### Table of electron affinity and band gap for films with (010) faces

This section reports the electron affinity and band gap of 7 films with (010) faces. The values were calculated with VASP, using HSEsol. Prior to these calculations, the structures had been relaxed using PBE.

| crystal | crystal structure | film | electron affinity (eV) | band gap (eV) |
|---|---|---|---|---|
| CsPbI3(010) | Pnma | 7.3 Å | 3.3 | 3.5 |
| SiGe(010) | Cm | 4.0 Å, H-capped | 2.8 | 2.8 |
| YScInN3(010) | Imm2 | 9.5 Å | 2.2 | 2.4 |
| BiSeI(010) | Pnma | 6.3 Å | 4.0 | 2.1 |
| Al3InSb2P2(010) | Cm | 10.6 Å | 4.2 | 1.4 |
| Al2InAs3(010) | Imm2 | 6.2 Å | 4.9 | 0.7 |
| BiSb(010) | P2_1/m | 11.2 Å | 4.4 | 0.4 |

The band gaps range from 0.4 eV for BiSb(010) to 3.5 eV for CsPbI3(010). In general, the band gap is smaller where the electron affinity is larger. Compare CsPbI3(010) and YScInN3(010): the electron affinity is larger for CsPbI3(010) (3.3 eV against 2.2 eV), whereas the band gap of CsPbI3(010) is larger (3.5 eV against 2.4 eV). This does not follow the tendency.